This table gives the maximum gap near the Fermi level and defect formation energy of 8 point defects in crystals that contain gallium, as obtained from PBE calculations carried out in SIESTA 5.4.2.

```
crystal    crystal structure                                             defect  max. gap near the Fermi level (eV)  defect formation energy (eV)
AlGaIn2N4                 Pm                Al-on-Ga antisite, cell of 32 atoms                               0.998                        -1.902
AlGaPN                  P3m1                Al-on-Ga antisite, cell of 36 atoms                               0.248                        -1.206
AlGaIn2O6              P-6m2                Ga-on-In antisite, cell of 30 atoms                               1.443                        -0.514
GaInO3                   R-3                   H interstitial, cell of 41 atoms                               1.332                         0.720
Ga3AlN4                 P3m1                Ga-on-Al antisite, cell of 32 atoms                               2.158                         1.855
LiMg6GaO8             P4/mmm  Ga-on-Mg antisite (site 3 of 3), cell of 32 atoms                               1.923                         3.964
Al2GaInO6                 R3          O vacancy (3-fold site), cell of 39 atoms                               2.284                         4.845
Al3GaO6                  R-3                       Ga vacancy, cell of 39 atoms                               4.218                         8.638
```

Looking down the table, one sees that the defect formation energy mostly follows the maximum gap near the Fermi level: crystals with a larger maximum gap near the Fermi level usually have a higher defect formation energy. The trend does not hold for the Al-on-Ga antisite in AlGaIn2N4 and the Al-on-Ga antisite in AlGaPN. Although the Al-on-Ga antisite in AlGaIn2N4 has the larger maximum gap near the Fermi level of the two (0.998 eV against 0.248 eV), its defect formation energy is lower than that of the Al-on-Ga antisite in AlGaPN (-1.902 eV against -1.206 eV). Averaged over the 5 crystals that contain oxygen, the defect formation energy is 3.531 eV. For the others, the mean is -0.418 eV. The energies listed are for neutral defects, where atoms are exchanged with the pure elements.